This table lists the change in volume per atom and substitution energy of 14 magnesium-doped crystals, calculated with SevenNet-l3i5 in SevenNet 0.13.0.

```
crystal,crystal structure,defect,change in volume (%),substitution energy (eV)
CaH2CClO3,C2/m,"Mg-doped, cell of 32 atoms",-3.3,2.063
Ca2SiCO6,R32,"Mg-doped, cell of 40 atoms",-3.0,1.468
GaIn2P3,P3m1,"Mg-doped, cell of 24 atoms",-0.8,-0.497
LiCl,rock salt,"Mg-doped, cell of 54 atoms",-0.7,-0.139
AlInAs2,P-4m2,"Mg-doped, cell of 32 atoms",-0.7,-0.720
In,I-43m,"Mg-doped, cell of 29 atoms",-0.2,0.107
Ti2CdPb,Pmmm,"Mg-doped, cell of 32 atoms",0.0,0.094
Ti3Pd5,P4/mmm,"Mg-doped, cell of 32 atoms",0.3,0.125
Ga4InAs5,R3m,"Mg-doped, cell of 40 atoms",0.6,-0.299
MnNi6Pt,Fm-3m,"Mg-doped, cell of 32 atoms",0.7,-0.469
Li2AgSn,F-43m,"Mg-doped, cell of 32 atoms",0.8,0.054
Al2GaN3,P3m1,"Mg-doped, cell of 48 atoms",1.1,2.592
CoSi2,fluorite,"Mg-doped, cell of 24 atoms",2.4,1.464
MnB2,P6/mmm,"Mg-doped, cell of 24 atoms",3.7,0.397
```

The values of the substitution energy and of the change in volume per atom appear unrelated across these crystals. A similar substitution energy does not imply a similar change in volume per atom: Mg-doped Ca2SiCO6 (1.468 eV, -3.0 %) and Mg-doped CoSi2 (1.464 eV, 2.4 %) are an example. The change in volume per atom ranges from -3.3 % for Mg-doped CaH2CClO3 to 3.7 % for Mg-doped MnB2.

Defect energies are given for neutral defects, with atoms exchanged with the pure elements.